**Density of states near the Fermi level, distance to the site's neighbours and change in volume per atom in a set of point defects in crystals that contain tin**

This table holds calculated density of states near the Fermi level, distance to the site's neighbours and change in volume per atom for 12 point defects in crystals that contain tin. The method was r2SCAN, run in VASP 6.6.1.

| crystal | crystal structure | defect | DOS within 0.4 eV of the Fermi level (states/eV per atom) | mean distance to neighbours (Å) | change in volume (%) |
|---|---|---|---|---|---|
| Cu3Sn | Pmmn | 25% Bi | 0.24 | 2.83 | 3.1 |
| SnSb2Te2Se2 | R-3m | Bi-doped, cell of 28 atoms | 0.43 | 2.97 | 1.0 |
| MgCu4Sn | F-43m | Pb-doped, cell of 24 atoms | 0.19 | 2.96 | 0.9 |
| Cu3Au3Sn5Bi | P3m1 | 16.7% Ag | 0.36 | 2.88 | 0.1 |
| InAg6Sn | P4/mmm | Hg-doped, cell of 32 atoms | 0.29 | 2.98 | 0.0 |
| MnPtSn | half-Heusler | 25% Ir | 0.57 | 2.66 | -0.5 |
| NaSn5 | P-42_1m | Al-doped, cell of 24 atoms | 0.19 | 3.28 | -1.0 |
| AuSn | NiAs type | Ru-doped, cell of 32 atoms | 0.35 | 2.75 | -1.7 |
| Si3Sn | C2/m | 12.5% Ga | 0.11 | 2.47 | -1.8 |
| SiGeSn | P3m1 | 12.5% Ga | 0.11 | 2.44 | -2.2 |
| IrSn2 | fluorite | 12.5% Ge | 0.43 | 2.66 | -2.4 |
| SiSn | Cm | 25% Ga | 0.23 | 2.47 | -6.2 |

3 crystals in the table contain silicon. Their mean density of states near the Fermi level is 0.15 states/eV per atom. The rest average 0.34 states/eV per atom. Do not look for a pattern between density of states near the Fermi level and change in volume per atom here. The table shows none.